Computed elastic constant C12, density, volume per atom and formation energy for a set of crystals that contain oxygen

Listed below are 8 crystals that contain oxygen and their elastic constant C12, density, volume per atom and formation energy, each computed in MACE 0.3.16 with MACE-MPA-0. Some of these crystals exist only on paper, and calculations of this kind do not indicate whether the others can be made.

| crystal | structure | C12 (GPa) | density (g/cm³) | volume per atom (Å³) | formation energy (eV/atom) |
|---|---|---|---|---|---|
| Zr2Hf2SnO10 | R-3m | 152.2 | 8.1 | 11.16 | -3.16 |
| Hg2Ir2O7 | Fd-3m | 127.2 | 10.7 | 12.69 | -0.76 |
| Na2Li2SO | R3m | 433.6 | 1.9 | 15.99 | -1.23 |
| Bi2SeO2 | I4/mmm | 79.1 | 9.2 | 19.06 | -1.10 |
| La2LuYO6 | P3m1 | 139.1 | 7.1 | 14.88 | -3.60 |
| LaLuAl2O6 | P4/mmm | 133.5 | 7.4 | 10.47 | -3.37 |
| YScTi2O6 | P-3m1 | 169.5 | 4.4 | 12.29 | -3.30 |
| Sr2Hf3PbO9 | P4/mmm | 88.5 | 8.2 | 14.25 | -3.25 |

Of the crystals listed, Na2Li2SO has the highest elastic constant C12, 433.6 GPa, and Bi2SeO2 has the lowest elastic constant C12, 79.1 GPa. An inverse relation between density and elastic constant C12 is observed: a higher density mostly goes with a lower elastic constant C12. A counterexample is Zr2Hf2SnO10, whose density (8.1 g/cm³) is higher than that of La2LuYO6 (7.1 g/cm³) but whose elastic constant C12 (152.2 GPa) is higher than the value for La2LuYO6 (139.1 GPa).